Computed change in volume per atom and distance to the site's neighbours across point defects in crystals that contain copper

This table contains 16 point defects in crystals that contain copper and their change in volume per atom and distance to the site's neighbours, each calculated with PBE in SIESTA.

```
crystal	crystal structure	defect	change in volume (%)	mean distance to neighbours (Å)
Co2CuS4	spinel	6.25% P	-0.1	2.258
TlCu2Se2	I4/mmm	10% S	-0.8	2.356
LaCu2Si2	I4/mmm	25% Pd	2.2	2.479
Ni3Cu3Sn2	P-6m2	11.1% Ag	2.0	2.756
ZnCuS2	P-4m2	25% In	3.6	2.493
Cu2NF	P-4m2	12.5% C	-0.4	1.901
Be2Cu	cubic Laves	Ni-doped, cell of 24 atoms	-2.9	2.474
Ba2LaCu3O7	Pmmm	N-doped, cell of 26 atoms	0.2	1.912
Al2NiCu	P4/mmm	25% Pt	3.0	2.599
ZnCuO2	P3m1	11.1% Y	3.4	2.198
LaCu2Sn2	P4/nmm	25% Sb	-0.1	2.643
CuOsO3	R-3c	Ag-doped, cell of 40 atoms	1.2	2.184
Cu2ZnSnS4	I-4	12.5% Mn, −0.8% biaxial strain in the (001) plane	1.2	2.369
LiCu2P2	I4/mmm	25% S	2.9	2.422
CuAu5Sn6	P-3m1	20% Pd	-2.4	2.815
CrCuS2	R3m	Zn-doped, cell of 28 atoms	0.9	2.610
```

Of the crystals listed, CuAu5Sn6 with 20% Pd has the largest distance to the site's neighbours (2.815 Å) and Cu2NF with 12.5% C the smallest distance to the site's neighbours (1.901 Å). Within this set, the distance to the site's neighbours does not follow the change in volume per atom in any clear way.